## Calculated mean nearest-neighbour distance, density, refractive index at 193 nm and refractive index at 589 nm of crystals that contain carbon

For 6 crystals that contain carbon, the mean nearest-neighbour distance, density, refractive index at 193 nm and refractive index at 589 nm were calculated with BEEF-vdW, using VASP. The table collects the results.

```
crystal           mean nearest-neighbour distance (Å)  density (g/cm³)  refractive index at 193 nm  refractive index at 589 nm
ZnCdC2N4 (P-3m1)                                 1.51            4.258                        2.13                       2.319
Se2C (P6_3/mmc)                                  2.34            5.423                        0.44                       4.101
Se2C (CdI2 type)                                 2.28            5.296                        0.38                       2.460
ZnCN2 (R-3m)                                     1.48            3.914                        2.01                       2.372
CdCN2 (R-3m)                                     1.53            4.524                        2.17                       2.269
ZnCdC2N4 (R-3m)                                  1.51            4.258                        2.08                       2.321
```

Se2C (P6_3/mmc) has the highest refractive index at 589 nm in the table, 4.101, and CdCN2 has the lowest, at 2.269. As a rule, though not without exceptions, a higher refractive index at 193 nm goes with a lower refractive index at 589 nm in this table. The tendency does not hold for Se2C (P6_3/mmc) and Se2C (CdI2 type). The refractive index at 193 nm of Se2C (P6_3/mmc) is higher (0.44 against 0.38), but its refractive index at 589 nm is higher (4.101 against 2.460). For the refractive index at 589 nm, the mean is 2.303 over the 3 crystals that contain cadmium and 2.978 over all others.